**Outward shift of the neighbours and maximum shift of a host atom of point defects in crystals that contain sodium**

This table gives calculated values of outward shift of the neighbours and maximum shift of a host atom for 12 point defects in crystals that contain sodium. The calculations were done with SevenNet-0 in SevenNet.

```
crystal         crystal structure                                                                 defect  mean outward shift of neighbours (Å)  max. shift of a host atom (Å)
NaAlO2                       R-3m  O vacancy, +1.2% biaxial strain in the (0001) plane, cell of 27 atoms                                  0.00                          0.044
NaCoO2                       R-3m                                           Na vacancy, cell of 27 atoms                                  0.03                          0.111
NaFeAs                     P4/nmm                                           Na vacancy, cell of 23 atoms                                  0.00                          0.115
Ba3Na2SrLi2H12              P-4m2                                    Li-on-Na antisite, cell of 40 atoms                                 −0.12                          0.133
NaNiO2                       C2/m                                            O vacancy, cell of 35 atoms                                  0.13                          0.164
Na5AgF6                      P2/m                              F vacancy (site 3 of 4), cell of 23 atoms                                  0.16                          0.194
Na2Mn2SbAs                   P4mm                                           Mn vacancy, cell of 23 atoms                                 −0.04                          0.195
Na2Li4CdCl8                I4/mmm                                    Cd-on-Na antisite, cell of 30 atoms                                 −0.05                          0.327
NaLiAsPN4                     I-4                                     P-on-Li antisite, cell of 32 atoms                                  0.06                          0.411
Na2CuF4                    P2_1/c                              F vacancy (3-fold site), cell of 27 atoms                                  0.21                          0.447
Na6GeSe                     P-6m2                             Na vacancy (9-fold site), cell of 23 atoms                                 −0.29                          0.505
Na4CuPdF8                     P-1                              F vacancy (site 3 of 4), cell of 27 atoms                                  0.70                          0.971
```

Knowing the outward shift of the neighbours of a crystal in this table tells us little about its maximum shift of a host atom.